# Calculated work function and density of states near the Fermi level of films with (111) faces

For this exercise we took 10 films with (111) faces and calculated their work function and density of states near the Fermi level with r2SCAN+rVV10, using VASP. The results are in the table. Before these calculations, the crystal structures had been relaxed with r2SCAN.

```
crystal     crystal structure    film  work function (eV)  DOS within 0.2 eV of the Fermi level (states/eV per atom)
Cu3Ag(111)         Cu3Au type   8.6 Å                 4.8                                                      0.253
Al3Cu(111)         Cu3Au type   9.0 Å                 4.1                                                      0.353
TiAl3(111)         Cu3Au type   9.1 Å                 4.5                                                      0.370
Ga2Au(111)       antifluorite  10.5 Å                 4.4                                                      0.426
TiNi3(111)         Cu3Au type   6.2 Å                 5.0                                                      0.925
HgPt3(111)         Cu3Au type   9.3 Å                 5.2                                                      1.019
Cr(111)                   bcc   6.5 Å                 4.4                                                      1.269
Ru2P(111)        antifluorite   6.3 Å                 4.7                                                      1.341
Sr(111)                   bcc  13.5 Å                 2.6                                                      1.541
Pd(111)                   fcc   8.9 Å                 5.4                                                      2.289
```

We also compared the density of states near the Fermi level with the work function, but in this table the two showed no clear relation. The highest density of states near the Fermi level in the table belonged to Pd(111), with 2.289 states/eV per atom, and the lowest to Cu3Ag(111), with 0.253 states/eV per atom.